The following table summarises median optical transition energy, extinction coefficient at 193 nm and onset of strong absorption for 7 crystals of space group I4/mmm that contain oxygen. The values were computed in VASP 6.6.1 at the r2SCAN level.

```
crystal,median optical transition energy (eV),extinction coefficient at 193 nm,onset of absorption above 10 per μm (eV)
Ca2GeO4,9.858,0.399,5.36
Ba2SnO4,9.010,0.739,4.61
CaTa2Bi2O9,6.863,1.681,4.06
BaTa2Bi2O9,6.848,1.724,3.99
Ba3PdO4,6.719,0.816,3.54
Ta2PbBi2O9,6.580,1.909,3.96
Ti3Bi4O12,6.021,2.091,3.53
```

A general tendency is seen: as the onset of strong absorption becomes higher, the median optical transition energy mostly becomes higher too. One departure from this is found for Ta2PbBi2O9 compared with Ba3PdO4. The onset of strong absorption is higher for Ta2PbBi2O9 (3.96 eV against 3.54 eV), but the median optical transition energy is lower (6.580 eV against 6.719 eV). Of the crystals listed, Ca2GeO4 has the highest median optical transition energy, at 9.858 eV, and Ti3Bi4O12 the lowest, at 6.021 eV. If the table is divided, the 4 crystals that contain bismuth give a mean median optical transition energy of 6.578 eV, and the others give 8.529 eV.